**Crystals of three elements: formation energy, volume per atom and density**

Below you'll find formation energy, volume per atom and density for 8 crystals of three elements. These are calculated values (PBEsol, run in VASP). The mean atomic mass column comes straight from the formula, not from the calculations.

| crystal | structure | formation energy (eV/atom) | mean atomic mass (u) | volume per atom (Å³) | density (g/cm³) |
|---|---|---|---|---|---|
| RbTa2O5 | Cmmm | −2.6895 | 66 | 12.60 | 8.7 |
| ZrVN2 | P4/mmm | −1.4335 | 43 | 10.39 | 6.8 |
| SnTeO4 | Cmmm | −1.3131 | 52 | 13.34 | 6.4 |
| Sr3Al2Si2 | Immm | −0.4192 | 53 | 27.11 | 3.3 |
| Cu2SnS3 | Cm | −0.3092 | 57 | 19.64 | 4.8 |
| ZnCuTe2 | P3m1 | −0.1640 | 96 | 25.97 | 6.1 |
| Ta2NbC3 | P3 | −0.1396 | 82 | 11.93 | 11.4 |
| ZnCoTe2 | R-3m | −0.0594 | 95 | 20.11 | 7.8 |

Of all the crystals listed, ZnCoTe2 has the highest formation energy and RbTa2O5 the lowest formation energy: −0.0594 eV/atom and −2.6895 eV/atom, respectively. Broadly, the crystals with a higher formation energy are the ones with a higher mean atomic mass, though there are exceptions. SnTeO4 doesn't fit that tendency. Its formation energy is higher than that of RbTa2O5 (−1.3131 eV/atom against −2.6895 eV/atom), yet its mean atomic mass is lower (52 u against 66 u).